Table of outward shift of the neighbours and maximum shift of a host atom for arsenic vacancies

Below are the outward shift of the neighbours and maximum shift of a host atom of 10 arsenic vacancies. All values were calculated with PET-OMat-S in UPET.

| crystal | crystal structure | defect | mean outward shift of neighbours (Å) | max. shift of a host atom (Å) |
|---|---|---|---|---|
| Ga2AsP | C2 | As vacancy (site 3 of 3), cell of 35 atoms | -0.177 | 0.24 |
| GaAs | zinc blende | As vacancy, cell of 53 atoms | -0.076 | 0.50 |
| Li2Zn2AsP | R3m | As vacancy, +1.2% biaxial strain in the (0001) plane, cell of 23 atoms | -0.113 | 0.27 |
| Ga3BAs4 | P3m1 | As vacancy (site 3 of 4), cell of 31 atoms | 0.358 | 0.36 |
| Sc2ZrAs2Se2 | Pmmm | As vacancy (6-fold site), cell of 27 atoms | 0.048 | 0.09 |
| Al2AsP | P-4m2 | As vacancy, cell of 31 atoms | -0.171 | 0.18 |
| Al3SbAs2 | P3m1 | As vacancy (site 1 of 4), cell of 35 atoms | -0.201 | 0.41 |
| Ga2SbAs | P-4m2 | As vacancy, +2.4% biaxial strain in the (001) plane, cell of 31 atoms | -0.345 | 0.56 |
| LiBeAs | P4/nmm | As vacancy, cell of 47 atoms | -0.067 | 0.25 |
| Ga3InAs4 | P-43m | As vacancy, cell of 31 atoms | -0.103 | 0.88 |

The maximum shift of a host atom ranged from 0.09 Å for the As vacancy in Sc2ZrAs2Se2 to 0.88 Å for the As vacancy in Ga3InAs4. No clear relation between maximum shift of a host atom and outward shift of the neighbours showed up in this table. For the crystals that contain gallium, 5 in all, the mean maximum shift of a host atom came to 0.51 Å. The others averaged 0.24 Å.